For 17 crystals of three elements, the maximum zone-centre phonon frequency without LO shift, elastic constant C13 and elastic constant C12 were calculated with PET-MAD-S 1.6. The calculations were performed with UPET 0.3.1, and the results are collected in the table.

```
crystal           max. phonon at Γ, no LO shift (cm⁻¹)  C13 (GPa)  C12 (GPa)
ZnSiO3 (R3c)                                       835      111.5     187.67
Cr2CO (P-6m2)                                      617      194.8     167.39
HfAuGe (I4/mmm)                                    217       95.9     149.46
ZrSnSe4 (P-4m2)                                    236       37.4     104.00
Sc6InN7 (R-3m)                                     675       87.9      95.38
Si5GeC4 (R3m)                                      884        1.3      86.61
Hf4CN2 (I-4m2)                                     568       76.2      74.81
HfPdGe (P4/nmm)                                    227      107.8      73.66
Al4SiC2 (R3m)                                      826       70.7      58.04
SrHgN (P4_2/mmc)                                   516       25.3      50.98
Sn3Te2S (I4/mmm)                                   130       10.2      43.71
ScAlP2 (P-4m2)                                     392       62.3      36.63
Pb6As3P (R-3m)                                     136       36.9      35.88
AlInBi2 (P-4m2)                                    284       31.8      18.77
KSnP (P6_3mc)                                      305       17.6      18.08
CsBr2Cl (P4/mmm)                                   262        1.9       8.46
LaH2F (P4/mmm)                                    1057       -9.3       5.46
```

In general, a higher elastic constant C13 is accompanied by a higher elastic constant C12. One deviation from the trend is found when ScAlP2 is compared with Si5GeC4: with a higher elastic constant C13 (62.3 GPa against 1.3 GPa), ScAlP2 nevertheless has an elastic constant C12 that is lower (36.63 GPa against 86.61 GPa). With 194.8 GPa, Cr2CO has the highest elastic constant C13 of all crystals in the table, whereas the elastic constant C13 of LaH2F is lowest, at -9.3 GPa.